Calculated values of band gap and effective hole mass for 13 crystals that contain titanium follow. Method: GLLB-SC, program: GPAW 26.7.0. Before the calculations, each structure was relaxed using PBE. Mean atomic mass needs no calculation. The formula fixes it.

| crystal | band gap (eV) | hole mass (mₑ) | mean atomic mass (u) |
|---|---|---|---|
| TiTl2CdTe4 (I-42m) | 1.89 | 0.76 | 135 |
| TiTl2As2S6 (P-3) | 1.63 | 0.58 | 73 |
| TiSn3TeS7 (R3m) | 0.42 | 0.86 | 63 |
| ZrHfTi2S8 (P2) | 1.25 | 0.31 | 52 |
| HfTiO4 (P-42_1m) | 4.36 | 3.02 | 48 |
| BaTiO3 (R3m) | 4.65 | 1.93 | 47 |
| TiSn3O8 (Immm) | 3.92 | 2.05 | 44 |
| CaTi2PbO6 (P4mm) | 3.62 | 0.94 | 44 |
| Li2TiPbO4 (I-4m2) | 1.27 | 0.83 | 42 |
| HfTi3O8 (Cm) | 4.02 | 1.56 | 38 |
| ZrTiO4 (P-42_1m) | 4.38 | 2.58 | 34 |
| TiGeO4 (Pmmm) | 3.19 | 2.56 | 31 |
| TiSiO4 (I4_1md) | 3.73 | 2.21 | 23 |

As a rule, the entries with larger effective hole masses also show larger band gaps. TiGeO4 and HfTi3O8 go against this: TiGeO4 has the larger effective hole mass (2.56 mₑ against 1.56 mₑ), yet its band gap is smaller, 3.19 eV against 4.02 eV.

The same holds for TiSn3TeS7 and TiTl2As2S6. With 0.86 mₑ, TiSn3TeS7 has a larger effective hole mass than TiTl2As2S6 at 0.58 mₑ, but its band gap of 0.42 eV is smaller than the value of 1.63 eV found for TiTl2As2S6. Of all entries, HfTiO4 reaches the largest effective hole mass (3.02 mₑ), while ZrHfTi2S8 has the smallest (0.31 mₑ). 9 entries contain oxygen. Their effective hole mass averages 1.96 mₑ, compared with 0.63 mₑ for the others.